**Table of minimum direct gap, lattice parameter a and density for crystals of space group P3m1 that contain carbon**

This table lists the minimum direct gap, lattice parameter a and density of 6 crystals of space group P3m1 that contain carbon, calculated with SCAN in VASP. The mean atomic mass column comes straight from the chemical formula, not from the calculations.

| crystal | minimum direct gap (eV) | a (Å) | mean atomic mass (u) | density (g/cm³) |
|---|---|---|---|---|
| HfSiC2 | 1.62 | 3.35 | 57.65 | 7.4 |
| ZrSiC2 | 1.12 | 3.37 | 35.83 | 4.5 |
| Si4SnC5 | 2.69 | 3.17 | 29.11 | 4.2 |
| ZrSi4C5 | 1.28 | 3.16 | 26.36 | 3.8 |
| TiSiC2 | 1.24 | 3.23 | 24.99 | 3.6 |
| Si4GeC5 | 3.41 | 3.10 | 24.50 | 3.8 |

In most cases, the crystals with a larger lattice parameter a also show a higher mean atomic mass. Compare ZrSiC2 with HfSiC2. Although the lattice parameter a of ZrSiC2 is larger (3.37 Å against 3.35 Å), its mean atomic mass is lower, at 35.83 u against 57.65 u. Here the lattice parameter a doesn't follow a steady trend as one element moves down its group: TiSiC2 3.23 Å, ZrSiC2 3.37 Å, HfSiC2 3.35 Å.